### Calculated ionisation energy, band gap and electron affinity for films with (010) faces

Calculations with HSE06, performed in Quantum ESPRESSO, provide the ionisation energy, band gap and electron affinity of the 7 films with (010) faces tabulated below. Prior to these calculations, the structures had been relaxed with PBEsol.

```
crystal        crystal structure                    film  ionisation energy (eV)  band gap (eV)  electron affinity (eV)
ZrO2(010)                   Pnma                   8.0 Å                     8.3           5.94                   2.378
K2SCl2O5(010)                  –  11 Å, S at the surface                     7.1           4.71                   2.352
KClO3(010)                     –  11 Å, O at the surface                     7.8           6.89                   0.947
CsI3(010)                   Pnma                  10.2 Å                     6.2           2.64                   3.526
KIO3(010)                 P2_1/m                   9.6 Å                     7.2           4.58                   2.651
LiC(010)                    Immm                  12.0 Å                     7.1           4.00                   3.150
TiO2(010)                 P2_1/c                   9.7 Å                     5.0           3.21                   1.743
```

The data suggest that ionisation energy and band gap are linked, in the sense that a larger band gap is mostly found together with a higher ionisation energy. A counterexample is provided by ZrO2(010) and KClO3(010). The former has the higher ionisation energy, 8.3 eV as opposed to 7.8 eV, but the smaller band gap, 5.94 eV as opposed to 6.89 eV. Among the entries, ZrO2(010) has the highest ionisation energy, at 8.3 eV, and TiO2(010) has the lowest ionisation energy, at 5.0 eV.